### Calculated defect formation energy and maximum gap near the Fermi level across hydrogen interstitials in crystals that contain nitrogen

Calculations with PBEsol in ABINIT 10.8.3 supply the defect formation energy and maximum gap near the Fermi level of the 7 hydrogen interstitials in crystals that contain nitrogen gathered in the following table.

```
crystal    crystal structure                                                                       defect  defect formation energy (eV)  max. gap near the Fermi level (eV)
AlBAsN                    Cm  H interstitial, −1.5% biaxial strain in the (10-10) plane, cell of 37 atoms                         0.731                                0.40
AlIn2N3                 Imm2                                             H interstitial, cell of 31 atoms                         1.094                                0.52
HfSi4GeN8                I-4                                             H interstitial, cell of 29 atoms                         1.277                                1.45
GaAlN2                 P-4m2                                             H interstitial, cell of 33 atoms                         3.018                                2.68
Hf3Si3N8                  R3                                             H interstitial, cell of 29 atoms                         1.189                                2.70
LiH2N                    I-4                                             H interstitial, cell of 65 atoms                         1.778                                2.85
Si3Ge3N8                  R3                                             H interstitial, cell of 29 atoms                         2.365                                2.99
```

Crystals with a higher defect formation energy mostly have a larger maximum gap near the Fermi level as well. One exception is the H interstitial in GaAlN2: its defect formation energy is higher than that of the H interstitial in LiH2N (3.018 eV against 1.778 eV), yet its maximum gap near the Fermi level, 2.68 eV, is smaller than that of the H interstitial in LiH2N, 2.85 eV. The 3 crystals that contain aluminium have a mean maximum gap near the Fermi level of 1.20 eV, the others one of 2.50 eV. At the top of the range in maximum gap near the Fermi level stands the H interstitial in Si3Ge3N8 with 2.99 eV, while the H interstitial in AlBAsN, with 0.40 eV, sits at the bottom. Only neutral defects are treated, and their energies are for atoms exchanged with the pure elements.